Calculation of volume per atom and density for crystals of space group P4/mmm

The table lists the volume per atom and density of 9 crystals of space group P4/mmm, as calculated at the r2SCAN+rVV10 level with the unnamed code. The column for the mean atomic mass is given by the formula and does not depend on the calculations.

| crystal | mean atomic mass (u) | volume per atom (Å³) | density (g/cm³) |
|---|---|---|---|
| NiCu2Pt | 95.22 | 12.093 | 13.07 |
| CsKNb2O6 | 45.38 | 13.274 | 5.68 |
| GaAu5P | 155.08 | 17.524 | 14.69 |
| In4CoPd | 104.11 | 20.256 | 8.53 |
| In2Cu | 97.73 | 20.734 | 7.83 |
| In4CuPd | 104.87 | 20.980 | 8.30 |
| K2SnPbCl6 | 61.68 | 34.223 | 2.99 |
| K2SnPbBr6 | 88.35 | 39.495 | 3.71 |
| K2SnPbI6 | 116.55 | 48.041 | 4.03 |

The density and the volume per atom are found to change in opposite directions in most cases. A departure from this tendency is seen for In4CoPd and CsKNb2O6. Although the density of In4CoPd (8.53 g/cm³) is higher than that of CsKNb2O6 (5.68 g/cm³), its volume per atom is larger, at 20.256 Å³ against 13.274 Å³. For In4CoPd, the volume per atom is larger than for CsKNb2O6, yet the density is higher. This follows from the heavier atoms of In4CoPd, with a mean atomic mass of 104.11 u against 45.38 u. Since density equals mean atomic mass divided by volume per atom, the larger volume is more than compensated. For K2SnPbI6 relative to K2SnPbCl6, too, the tendency is not observed. With 4.03 g/cm³ against 2.99 g/cm³, the density of K2SnPbI6 is higher, whereas its volume per atom of 48.041 Å³ is larger than the value of 34.223 Å³ found for K2SnPbCl6. A larger volume per atom and a higher density are both found for K2SnPbI6 relative to K2SnPbCl6. The explanation lies in the heavier atoms: a mean atomic mass of 116.55 u is obtained for K2SnPbI6, compared with 61.68 u for K2SnPbCl6. With density given by mean atomic mass over volume per atom, the mass difference determines the order.